**Calculated lattice parameter c, mean nearest-neighbour distance and minimum direct gap of crystals of space group P6_222**

We calculated the lattice parameter c, mean nearest-neighbour distance and minimum direct gap of 6 crystals of space group P6_222 with LDA, using GPAW 26.7.0, and collect the results here.

```json
[
  {"crystal": "CrSi2", "c (Å)": 6.2797, "mean nearest-neighbour distance (Å)": 2.4398, "minimum direct gap (eV)": 0.50},
  {"crystal": "SiSe2", "c (Å)": 7.3103, "mean nearest-neighbour distance (Å)": 2.2895, "minimum direct gap (eV)": 0.94},
  {"crystal": "SiS2", "c (Å)": 6.9204, "mean nearest-neighbour distance (Å)": 2.1334, "minimum direct gap (eV)": 2.01},
  {"crystal": "SiO2", "c (Å)": 5.5580, "mean nearest-neighbour distance (Å)": 1.6142, "minimum direct gap (eV)": 5.67},
  {"crystal": "BeF2", "c (Å)": 5.3145, "mean nearest-neighbour distance (Å)": 1.5398, "minimum direct gap (eV)": 7.94},
  {"crystal": "CO2", "c (Å)": 4.6107, "mean nearest-neighbour distance (Å)": 1.3760, "minimum direct gap (eV)": 6.40}
]
```

The minimum direct gap spans from 0.50 eV for CrSi2 to 7.94 eV for BeF2. In general, crystals with a larger minimum direct gap have a smaller mean nearest-neighbour distance, although the relation is only approximate.

One exception is BeF2, with a minimum direct gap of 7.94 eV and a mean nearest-neighbour distance of 1.5398 Å, compared with CO2, with a minimum direct gap of 6.40 eV and a mean nearest-neighbour distance of 1.3760 Å. Its minimum direct gap is larger, but its mean nearest-neighbour distance is larger. Along SiO2 5.67 eV, SiS2 2.01 eV, SiSe2 0.94 eV, where one element moves down its group and the rest stays the same, the minimum direct gap goes down at every step.